For 11 crystals of space group Pmm2, the effective electron mass, mean nearest-neighbour distance and transverse speed of sound listed here were calculated with PBEsol, using VASP.

| crystal | electron mass (mₑ) | mean nearest-neighbour distance (Å) | transverse speed of sound (km/s) |
|---|---|---|---|
| BaSrZrTiO6 | 0.61 | 2.11 | 3.9 |
| BaZr2SnO6 | 0.77 | 2.16 | 3.3 |
| Ga4As3P | 0.05 | 2.40 | 3.0 |
| Ga4SbAsP2 | 0.06 | 2.42 | 3.0 |
| Al4SbAs2P | 0.27 | 2.47 | 3.2 |
| AlGa3SbAs3 | 0.03 | 2.48 | 2.8 |
| Mg3HgSe2S2 | 0.18 | 2.50 | 2.0 |
| Al6Sb3As2P | 0.29 | 2.50 | 3.0 |
| CaMgAsBr | 0.19 | 2.67 | 1.3 |
| MgZnCd2Te4 | 0.09 | 2.71 | 1.7 |
| Cd4Te3Se | 0.05 | 2.73 | 1.6 |

Of the crystals listed, BaSrZrTiO6 has the highest transverse speed of sound, 3.9 km/s, and CaMgAsBr the lowest, 1.3 km/s. Where the mean nearest-neighbour distance is larger, the transverse speed of sound is usually lower. For Al4SbAs2P, the mean nearest-neighbour distance of 2.47 Å exceeds the 2.40 Å of Ga4As3P, yet its transverse speed of sound is higher, 3.2 km/s against 3.0 km/s, contrary to the trend. For the 3 crystals that contain magnesium, the transverse speed of sound averages 1.7 km/s, whereas the other crystals average 3.0 km/s.

It should be kept in mind that calculations like these say nothing about whether each crystal can be made, and some are known only on paper.